This table covers 13 crystals of three elements. Their Sommerfeld coefficient and quasiparticle mass enhancement were obtained from calculations with PBEsol+DMFT in w2dynamics. The crystal structures were relaxed beforehand with r2SCAN. The calculations assume a paramagnet at 600 K. The mean atomic mass is determined by the formula and is independent of the calculations.

| crystal | Sommerfeld coefficient γ (mJ/(K²·mol of atoms)) | mass enhancement | mean atomic mass (u) |
|---|---|---|---|
| Fe2Sn3Pb (Fmm2) | 23.058 | 4.7 | 112.50 |
| AlNiAg3 (Cm) | 3.134 | 2.5 | 81.86 |
| Cr4GaTl (P4/nmm) | 6.890 | 2.1 | 80.35 |
| VGaSe2 (R-3m) | 1.824 | 1.5 | 69.65 |
| NbAl6Mo (P4/mmm) | 1.533 | 1.4 | 43.84 |
| TiCoSi (P-62m) | 2.496 | 1.3 | 44.96 |
| VWB4 (Pmma) | 1.255 | 1.2 | 46.34 |
| Ti2SiGe (P2_1/c) | 0.604 | 1.1 | 49.11 |
| Al2NiPt (Heusler) | 0.958 | 1.1 | 76.93 |
| SrNiGe3 (I4mm) | 0.910 | 1.1 | 72.84 |
| Ni2Si3Ge (Pn-3m) | 0.700 | 1.1 | 45.71 |
| TiTa3C4 (Pmmm) | 0.853 | 1.0 | 79.85 |
| Ta3NbAl12 (Im-3m) | 1.496 | 1.0 | 59.97 |

- The Sommerfeld coefficient ranges from 0.604 mJ/(K²·mol of atoms) for Ti2SiGe to 23.058 mJ/(K²·mol of atoms) for Fe2Sn3Pb.
- Where the Sommerfeld coefficient is larger, the quasiparticle mass enhancement is usually larger too.
- One departure from the trend concerns Ta3NbAl12 and Ti2SiGe. The Sommerfeld coefficient is 1.496 mJ/(K²·mol of atoms) for Ta3NbAl12 and 0.604 mJ/(K²·mol of atoms) for Ti2SiGe, while the quasiparticle mass enhancement is 1.0 and 1.1 respectively, so the quasiparticle mass enhancement of Ta3NbAl12 is smaller.